Computed values for point defects in crystals that contain titanium: distance to the site's neighbours, change in volume per atom and density of states near the Fermi level

For 8 point defects in crystals that contain titanium, the distance to the site's neighbours, change in volume per atom and density of states near the Fermi level were calculated with PBE, using VASP 6.6.1, and are collected in the table below.

<table>
<tr><th>crystal</th><th>crystal structure</th><th>defect</th><th>mean distance to neighbours (Å)</th><th>change in volume (%)</th><th>DOS within 0.4 eV of the Fermi level (states/eV per atom)</th></tr>
<tr><td>TiTaSi2C4</td><td>P3m1</td><td>12.5% P</td><td>1.856</td><td>−0.501</td><td>0.299</td></tr>
<tr><td>Ti2O3</td><td>R-3c</td><td>6.25% Zr</td><td>2.128</td><td>1.566</td><td>0.512</td></tr>
<tr><td>TiNb3Mo2C3</td><td>P3m1</td><td>Ta-doped, cell of 36 atoms</td><td>2.164</td><td>0.314</td><td>0.502</td></tr>
<tr><td>Ti3NiCu2S8</td><td>R-3m</td><td>Pd-doped, cell of 28 atoms</td><td>2.347</td><td>0.793</td><td>0.430</td></tr>
<tr><td>TiAlCoNi</td><td>P4mm</td><td>12.5% W</td><td>2.737</td><td>−1.378</td><td>0.844</td></tr>
<tr><td>TiZnNiCu</td><td>P4mm</td><td>25% Fe</td><td>2.743</td><td>−0.724</td><td>0.750</td></tr>
<tr><td>Zr2TiPtSi4</td><td>Pm</td><td>12.5% Nb</td><td>3.028</td><td>−0.681</td><td>0.533</td></tr>
<tr><td>ZrTiAl2Sb2</td><td>F222</td><td>12.5% As</td><td>3.132</td><td>−1.714</td><td>0.474</td></tr>
</table>

As a tendency, a larger distance to the site's neighbours goes with a smaller change in volume per atom. A few crystals may depart from it. Not every pair follows the tendency. Pd-doped Ti3NiCu2S8 has the larger distance to the site's neighbours (2.347 Å, compared with 1.856 Å for TiTaSi2C4 with 12.5% P), yet its change in volume per atom is larger (0.793 %, compared with −0.501 %). Zr2TiPtSi4 with 12.5% Nb and TiAlCoNi with 12.5% W also go against the tendency. The distance to the site's neighbours of Zr2TiPtSi4 with 12.5% Nb is larger, 3.028 Å compared with 2.737 Å, but its change in volume per atom is larger, with −0.681 % against −1.378 % for TiAlCoNi with 12.5% W. No crystal in the table has a change in volume per atom above that of Ti2O3 with 6.25% Zr, which is 1.566 %, and none has one below that of ZrTiAl2Sb2 with 12.5% As, which is −1.714 %.